**Table of Young's modulus and elastic constant C33 for crystals that contain cadmium**

Calculated data: Young's modulus and elastic constant C33 of 11 crystals that contain cadmium. Method: Stillinger-Weber. Program: LAMMPS.

\begin{tabular}{lrrr}
\hline
crystal & structure & Young's modulus (GPa) & C33 (GPa) \\
\hline
ZnCd4Te5 & R3m & 52 & 74 \\
Zn3Cd2Te5 & R3m & 54 & 75 \\
Cd3Hg2Te3Se2 & R3m & 52 & 78 \\
Cd4HgTe3Se2 & R3m & 57 & 81 \\
Cd3HgTe3S & P3m1 & 55 & 81 \\
Cd4HgSe5 & I-4 & 72 & 84 \\
Cd2TeS & P3m1 & 67 & 95 \\
ZnCdSe2 & R3m & 77 & 96 \\
Zn3Cd2Te3Se2 & R3m & 64 & 101 \\
CdHgSeS & R3m & 73 & 103 \\
Zn3CdSe3S & R3m & 90 & 120 \\
\hline
\end{tabular}

There is a tendency here. Crystals with a higher Young's modulus usually have a higher elastic constant C33. An example that breaks the trend is Cd4HgSe5, whose Young's modulus of 72 GPa is higher than the 64 GPa of Zn3Cd2Te3Se2, but whose elastic constant C33 of 84 GPa is lower than the 101 GPa of Zn3Cd2Te3Se2. For Cd4HgSe5 and CdHgSeS, the Young's modulus is close (72 GPa, 73 GPa). The elastic constant C33 is 84 GPa for Cd4HgSe5 and 103 GPa for CdHgSeS.